Computed surface energy and mean nearest-neighbour distance for films that contain aluminium

The surface energy and mean nearest-neighbour distance given here for 19 films that contain aluminium are results of PET-OMAD-S calculations run in UPET.

| crystal | crystal structure | film | surface energy (J/m²) | mean nearest-neighbour distance (Å) |
|---|---|---|---|---|
| AlIr(110) | CsCl type | 6.3 Å | 2.126 | 2.551 |
| Zr2AlC(10-10) | P6_3/mmc | 8.5 Å | 2.124 | 2.374 |
| TiAl3(100) | I4/mmm | 7.6 Å | 1.883 | 2.680 |
| TiAl(110) | P4/mmm | 6.0 Å | 1.816 | 2.774 |
| AlPt(001) | P2_13 | 7.4 Å | 1.555 | 2.525 |
| Al7Cu(11-20) | R-3m | 4.3 Å | 1.165 | 2.705 |
| ScAlN2(110) | P4/mmm | 15.0 Å | 1.144 | 2.093 |
| Al2GaP3(010) | Imm2 | 5.8 Å | 1.091 | 2.337 |
| AlIn4P5(100) | I-4 | 18.5 Å | 0.985 | 2.463 |
| AlAs(110) | rock salt | 13.0 Å | 0.865 | 2.553 |
| Al2O3(100) | C2/m | 22.9 Å | 0.732 | 1.791 |
| GaAlAs2(11-20) | R3m | 12.1 Å | 0.712 | 2.441 |
| Al2Ga2InAs5(010) | Cm | 8.2 Å | 0.651 | 2.459 |
| AlGa2In3As3P3(010) | Cm | 6.1 Å | 0.602 | 2.427 |
| Al2In3As4N(010) | R3m | 6.0 Å | 0.599 | 2.386 |
| Al2GaSb3(11-20) | P3m1 | 6.6 Å | 0.585 | 2.648 |
| AlGa2In2As5(11-20) | R3m | 8.4 Å | 0.562 | 2.495 |
| AlIn2Sb3(100) | I-4m2 | 6.9 Å | 0.491 | 2.744 |
| AlIn2Sb2As(11-20) | P3m1 | 6.7 Å | 0.435 | 2.648 |

Sorting by the surface energy gives no clear order in the mean nearest-neighbour distance.